# Crystals that contain lithium: minimum direct gap and mean nearest-neighbour distance

For 8 crystals that contain lithium, the minimum direct gap and mean nearest-neighbour distance were calculated with WC, using Quantum ESPRESSO 7.5. The values are given in the table below. Unlike the other columns, the mean atomic mass was not calculated but derived from the formula.

```
crystal	structure	minimum direct gap (eV)	mean nearest-neighbour distance (Å)	mean atomic mass (u)
KLiZnTe2	I-4m2	1.5	2.9068	73.3
LiSbF6	Fm-3m	4.8	1.9263	30.3
LiHS	Pmc2_1	3.3	1.7297	13.3
LiZnInS2	I-4m2	1.3	2.5692	50.3
Li2Se	antifluorite	3.3	2.5754	31.0
KLiHgTe2	I-4m2	0.5	3.0395	100.4
LiTaO3	Cmcm	3.7	1.9049	47.2
KLiCdTe2	I-4m2	1.3	3.0240	82.7
```

The largest mean nearest-neighbour distance in the table is found for KLiHgTe2 (3.0395 Å), the smallest for LiHS (1.7297 Å). A larger mean nearest-neighbour distance tends to go with a higher mean atomic mass in this table. This does not hold for LiSbF6 and LiTaO3. The mean nearest-neighbour distance of LiSbF6 is larger (1.9263 Å against 1.9049 Å), but its mean atomic mass is lower (30.3 u against 47.2 u). Along KLiZnTe2 2.9068 Å, KLiCdTe2 3.0240 Å, KLiHgTe2 3.0395 Å, where only one element moves down its group, each step is accompanied by a rise in the mean nearest-neighbour distance.